Computed density, formation energy and mean nearest-neighbour distance for crystals that contain oxygen

The 7 crystals that contain oxygen in the table below were treated with SevenNet-l3i5+D3(BJ) in SevenNet, and their calculated density, formation energy and mean nearest-neighbour distance are listed. The column for mean atomic mass requires no calculation, since it is fixed by the formula of each crystal.

```
crystal,structure,density (g/cm³),formation energy (eV/atom),mean nearest-neighbour distance (Å),mean atomic mass (u)
PbO,Pbcm,9.5,-1.15,2.264,111.6
BiSb3Br4O4,I4mm,6.6,-1.24,2.533,79.8
GeSn3Bi4O14,R-3m,8.4,-1.57,2.094,67.7
CaSnO3,Pnma,5.5,-2.38,2.130,41.4
GeO2,P3_121,4.2,-1.65,1.759,34.9
GeO2,P6_222,3.5,-1.57,1.745,34.9
ZrTiO4,I-4m2,4.3,-3.17,1.993,33.8
```

PbO shows the highest formation energy (-1.15 eV/atom) and ZrTiO4 the lowest (-3.17 eV/atom). Crystals with a higher formation energy generally have a higher mean atomic mass as well. GeO2 (P6_222) and CaSnO3 depart from this pattern: with -1.57 eV/atom against -2.38 eV/atom, GeO2 (P6_222) has the higher formation energy, yet its mean atomic mass of 34.9 u is lower than the 41.4 u found for CaSnO3.